## Crystals of space group P6_3mc that contain carbon and their calculated elastic constant C13 and electron–phonon coupling constant

All elastic constant C13 and electron–phonon coupling constant values for the 9 crystals of space group P6_3mc that contain carbon below were calculated in the unnamed plane-wave code at the PBEsol level.

```json
[
  {"crystal": "TiRuWC", "C13 (GPa)": 163.21, "electron–phonon coupling λ": 0.687},
  {"crystal": "NbAlWC", "C13 (GPa)": 153.53, "electron–phonon coupling λ": 0.368},
  {"crystal": "TiAlMoC", "C13 (GPa)": 106.72, "electron–phonon coupling λ": 0.301},
  {"crystal": "TaAlMoC", "C13 (GPa)": 148.96, "electron–phonon coupling λ": 0.351},
  {"crystal": "ZrAlWC", "C13 (GPa)": 118.56, "electron–phonon coupling λ": 0.427},
  {"crystal": "TaSiC2", "C13 (GPa)": 112.87, "electron–phonon coupling λ": 0.545},
  {"crystal": "TiAlWC", "C13 (GPa)": 115.12, "electron–phonon coupling λ": 0.320},
  {"crystal": "TiMoSiC", "C13 (GPa)": 161.36, "electron–phonon coupling λ": 0.422},
  {"crystal": "ZrTaAlC", "C13 (GPa)": 103.67, "electron–phonon coupling λ": 0.227}
]
```

The elastic constant C13 is highest for TiRuWC, at 163.21 GPa, and lowest for ZrTaAlC, at 103.67 GPa. There is a general tendency for the electron–phonon coupling constant to be larger in crystals whose elastic constant C13 is higher.

NbAlWC and TaSiC2 go against this: NbAlWC has the higher elastic constant C13 of the two (153.53 GPa against 112.87 GPa), yet its electron–phonon coupling constant is smaller (0.368 against 0.545). For the 6 crystals that contain aluminium, the mean elastic constant C13 comes to 124.43 GPa, and for the others to 145.81 GPa. Although the elastic constant C13 of TiRuWC (163.21 GPa) is almost equal to that of TiMoSiC (161.36 GPa), their electron–phonon coupling constants differ markedly, at 0.687 and 0.422.